In this exercise we work with 7 crystals of space group P6_322 that contain oxygen, whose lattice parameter c and net spin moment per atom were computed at the PBE+U level in VASP.

```
crystal     c (Å)  net moment per atom (μB)
Ba2SrCo3O6  11.71                      0.00
CrAg4SnO6   12.63                      0.17
Na3Cr2AgO6  12.64                      0.33
Ba2EuCd3O6  12.75                      0.58
BaSr2Co3O6  11.53                      0.75
EuCdO2      12.56                      1.75
EuHgO2      12.51                      1.75
```

The lattice parameter c ranges from 11.53 Å for BaSr2Co3O6 up to 12.75 Å for Ba2EuCd3O6. If the crystals are sorted by lattice parameter c, the net spin moment per atom column does not follow in any clear way. The 3 crystals that contain barium have a mean lattice parameter c of 12.00 Å. The others average 12.59 Å.